### Entropy at 298 K, basal-plane thermal expansion coefficient at 300 K and elastic constant C11 of crystals of space group P6_3/mmc

The table lists entropy at 298 K, basal-plane thermal expansion coefficient at 300 K and elastic constant C11 for 15 crystals of space group P6_3/mmc. All values were calculated with PBEsol in VASP 6.6.1.

| crystal | entropy at 298 K (J/(K·mol of atoms)) | basal-plane thermal expansion coefficient at 300 K (×10⁻⁶/K) | C11 (GPa) |
|---|---|---|---|
| K3As | 49 | 37 | 25.39 |
| K3Sb | 51 | 31 | 24.84 |
| Li3As | 24 | 25 | 92.51 |
| BaLiSb | 40 | 22 | 72.64 |
| BaLiAs | 37 | 20 | 82.46 |
| BaAgBi | 52 | 15 | 94.10 |
| GaAgO2 | 23 | 10 | 243.85 |
| ScAgO2 | 24 | 10 | 210.67 |
| Ti2Sn | 32 | 9 | 225.35 |
| NaNbS2 | 24 | 8 | 173.25 |
| LiNbS2 | 21 | 8 | 204.55 |
| LiNbO2 | 14 | 8 | 445.97 |
| YN | 21 | 5 | 182.71 |
| InCuO2 | 25 | 5 | 178.85 |
| MoB2 | 12 | 4 | 521.49 |

MoB2 has the highest elastic constant C11 in the table, at 521.49 GPa. K3Sb has the lowest, at 24.84 GPa. As a tendency, a higher elastic constant C11 goes with a lower entropy at 298 K.

One exception involves BaAgBi and BaLiSb. Of the two, BaAgBi has the higher elastic constant C11, 94.10 GPa to 72.64 GPa. Its entropy at 298 K, at 52 J/(K·mol of atoms), is higher than the 40 J/(K·mol of atoms) of BaLiSb. The mean elastic constant C11 is 66.79 GPa among the 3 crystals that contain arsenic. It is 214.86 GPa among the others. With an elastic constant C11 of 92.51 GPa, Li3As nearly matches BaAgBi at 94.10 GPa. The entropy at 298 K is 24 J/(K·mol of atoms) for Li3As but 52 J/(K·mol of atoms) for BaAgBi.